Computed lattice parameter b and lattice parameter a of crystals of space group Pmc2_1 that contain phosphorus

The table lists lattice parameter b and lattice parameter a for 11 crystals of space group Pmc2_1 that contain phosphorus. All values were calculated with PBEsol in Quantum ESPRESSO.

\begin{tabular}{lrr}
\hline
crystal & b (Å) & a (Å) \\
\hline
B2PN & 5.02 & 2.8683 \\
Mn2AsP & 5.90 & 3.2443 \\
Al2PN & 6.04 & 3.4725 \\
Ga2PN & 6.08 & 3.5031 \\
InBPN & 6.24 & 3.3626 \\
In2PN & 6.64 & 3.8234 \\
GaAlP2 & 6.66 & 3.8496 \\
AlGaAsP & 6.79 & 3.9215 \\
Al2AsP & 6.81 & 3.9324 \\
AlInP2 & 6.92 & 3.9929 \\
GaInSbP & 7.31 & 4.2306 \\
\hline
\end{tabular}

The lattice parameter a ranges from 2.8683 Å for B2PN to 4.2306 Å for GaInSbP. A larger lattice parameter b mostly goes with a larger lattice parameter a. This is a tendency, not a strict rule. One exception is InBPN. Its lattice parameter b of 6.24 Å exceeds the 6.04 Å of Al2PN. Its lattice parameter a, 3.3626 Å, is nevertheless smaller than the 3.4725 Å of Al2PN. Crystals that contain nitrogen number 5. Their lattice parameter a averages 3.4060 Å. The rest average 3.8619 Å.